**Calculation record: Fermi velocity, elastic constant C11 and elastic constant C13 of crystals of space group P6/mmm**

For 15 crystals of space group P6/mmm, the Fermi velocity, elastic constant C11 and elastic constant C13 were calculated with PBEsol, using VASP 6.6.1, and are listed below.

```
crystal  mean Fermi velocity (×10⁵ m/s)  C11 (GPa)  C13 (GPa)
VGa2                              2.801      152.3       80.2
ThNi2                             2.901      159.8       97.8
Zr                                3.342      175.3       50.9
NbGa2                             4.583      167.9       95.2
Nb                                4.653      267.8       97.0
VB2                               5.011      713.7      133.3
HfAl2                             5.891      187.1       77.9
ZrAl2                             6.239      204.9       71.7
YHg2                              6.258      156.7       46.1
CaSi2                             6.624       87.0       30.8
ScP2                              8.124      134.5       50.7
LiCu2                             9.917      157.4       25.3
NaCu2                            10.113       97.0       33.0
Hg2Pb                            10.946       67.4       46.6
Sn                               14.209       91.5       12.1
```

Crystals with a higher elastic constant C11 tend to have a higher elastic constant C13. Compared with ThNi2, ZrAl2 has a higher elastic constant C11 (204.9 GPa against 159.8 GPa) but an elastic constant C13 that is lower (71.7 GPa against 97.8 GPa). This pair runs against the tendency. The comparison of LiCu2 with Hg2Pb gives a further exception. Although the elastic constant C11 of LiCu2 is higher (157.4 GPa against 67.4 GPa), its elastic constant C13 is lower than that of Hg2Pb (25.3 GPa against 46.6 GPa). Of all entries, VB2 has the highest elastic constant C11 (713.7 GPa) and Hg2Pb the lowest elastic constant C11 (67.4 GPa). The elastic constant C11 of ThNi2, 159.8 GPa, is close to that of YHg2, 156.7 GPa. Their elastic constants C13 differ clearly: 97.8 GPa against 46.1 GPa.